Mean nearest-neighbour distance and shear modulus of crystals of three elements from calculation

Here we gather the calculated mean nearest-neighbour distance and shear modulus of 18 crystals of three elements. Every value was obtained with GFN1-xTB using tblite 0.8.0.

```
crystal           mean nearest-neighbour distance (Å)  shear modulus (GPa)
B3PN2 (Imm2)                                     1.65               230.28
B4P3N (P6_3mc)                                   1.75               163.80
Si5SnC6 (R3)                                     1.93               119.11
HfSi4C5 (P3m1)                                   1.95                45.05
SiGe3C4 (P-43m)                                  1.96               116.12
Ge4PbC3 (P3m1)                                   2.00                42.35
Si9SnC2 (P3)                                     2.06                53.03
Si6SnC (Pm)                                      2.21                42.60
Al2AsP (P2_13)                                   2.37                36.10
Al3As2P (C222_1)                                 2.39                31.77
Al3As2P (C222)                                   2.39                31.58
Al5As4P (Cm)                                     2.39                30.00
Al5SbP4 (I-4)                                    2.39                33.92
Al7GaP8 (Pm)                                     2.40                37.06
Si4Ge5Sn (Imm2)                                  2.46                35.57
Ga5SbAs4 (Imm2)                                  2.51                27.89
ZnAg6Cl8 (Fm-3m)                                 2.62                12.64
NaAg4Br5 (C2/m)                                  2.86                10.09
```

NaAg4Br5 stands out with a mean nearest-neighbour distance of 2.86 Å, the largest in the table, while the mean nearest-neighbour distance of B3PN2, at 1.65 Å, is the smallest. The table suggests that the mean nearest-neighbour distance runs against the shear modulus, so that a higher shear modulus generally goes along with a smaller mean nearest-neighbour distance. A counterexample is provided by Si4Ge5Sn, whose shear modulus of 35.57 GPa is higher than the 30.00 GPa of Al5As4P, while its mean nearest-neighbour distance (2.46 Å) is nevertheless larger than the 2.39 Å of Al5As4P.